Results for crystals that contain tantalum: Sommerfeld coefficient and quasiparticle mass enhancement

The table below lists the Sommerfeld coefficient and quasiparticle mass enhancement of 10 crystals that contain tantalum, as calculated with PBEsol+DMFT in w2dynamics. The geometries entering the workflow had already been relaxed using r2SCAN, not the method of the property calculations. DMFT describes the paramagnet at 600 K. The mean atomic mass is not a calculated result. It follows directly from the chemical formula.

| crystal | Sommerfeld coefficient γ (mJ/(K²·mol of atoms)) | mean atomic mass (u) | mass enhancement |
|---|---|---|---|
| TaMoO4 (Cmmm) | 3.42 | 57 | 2.198 |
| TaV (CsCl type) | 5.13 | 116 | 1.322 |
| TaRu3 (P6_3/mmc) | 3.57 | 121 | 1.165 |
| TaVAl6 (P4/mmm) | 0.52 | 49 | 1.149 |
| TaNbSi (Fmmm) | 1.29 | 101 | 1.053 |
| TaPd8 (I4/mmm) | 0.85 | 115 | 1.052 |
| TaRh (P4/mmm) | 1.80 | 142 | 1.035 |
| ZrTaMoSi6 (P2) | 0.80 | 60 | 1.027 |
| TaNbB2 (P4/mmm) | 0.45 | 74 | 1.024 |
| TiTaSi2C4 (P3m1) | 0.73 | 42 | 1.017 |

Of the crystals in the table, TaMoO4 has the largest quasiparticle mass enhancement, at 2.198, and TiTaSi2C4 the smallest quasiparticle mass enhancement, at 1.017. Comparing the columns shows that a larger quasiparticle mass enhancement mostly accompanies a larger Sommerfeld coefficient, even if the pattern has exceptions. Not every pair fits the tendency. The Sommerfeld coefficient of TaRh (1.80 mJ/(K²·mol of atoms)) is larger than that of TaVAl6 (0.52 mJ/(K²·mol of atoms)), but the quasiparticle mass enhancement of TaRh, 1.035, is smaller than the 1.149 found for TaVAl6.